Calculated mean nearest-neighbour distance, density and lattice parameter b for crystals of space group Pm

For this exercise we calculated the mean nearest-neighbour distance, density and lattice parameter b of 13 crystals of space group Pm with PBE+D3(BJ), using VASP, and collected the results in the table.

| crystal | mean nearest-neighbour distance (Å) | density (g/cm³) | b (Å) |
|---|---|---|---|
| W2SeS3 | 2.426 | 8.30 | 3.189 |
| Bi4Sb4TeSe6S5 | 2.791 | 6.51 | 4.040 |
| Sn4TeSe2S5 | 2.639 | 5.19 | 3.719 |
| HfSn3Se5S3 | 2.623 | 5.84 | 3.744 |
| Mo4Te5Se3 | 2.621 | 7.63 | 3.374 |
| Pt2TeSe2S | 2.491 | 9.59 | 3.792 |
| HfW2MoSe4S4 | 2.465 | 7.81 | 3.292 |
| Re2WSnTe8 | 2.750 | 9.24 | 3.486 |
| Nb2W2Se7S | 2.513 | 7.81 | 3.339 |
| Nb2Pt2Se7S | 2.502 | 7.91 | 3.543 |
| Ta2Se3S | 2.525 | 8.43 | 3.392 |
| ReMoS4 | 2.386 | 6.67 | 3.115 |
| Sb4SeS3I4 | 2.738 | 5.52 | 4.069 |

Crystals with a larger lattice parameter b mostly have a larger mean nearest-neighbour distance as well, although this is a tendency rather than a strict rule. The tendency does not hold for Pt2TeSe2S and Mo4Te5Se3. The lattice parameter b of Pt2TeSe2S is larger, 3.792 Å against 3.374 Å, but its mean nearest-neighbour distance, 2.491 Å, is smaller than that of Mo4Te5Se3, 2.621 Å. One more exception: the lattice parameter b is larger for HfSn3Se5S3 (3.744 Å) than for Re2WSnTe8 (3.486 Å), but the mean nearest-neighbour distance of HfSn3Se5S3, 2.623 Å, is smaller than the 2.750 Å found for Re2WSnTe8. The mean nearest-neighbour distance is largest for Bi4Sb4TeSe6S5, at 2.791 Å, and smallest for ReMoS4, at 2.386 Å.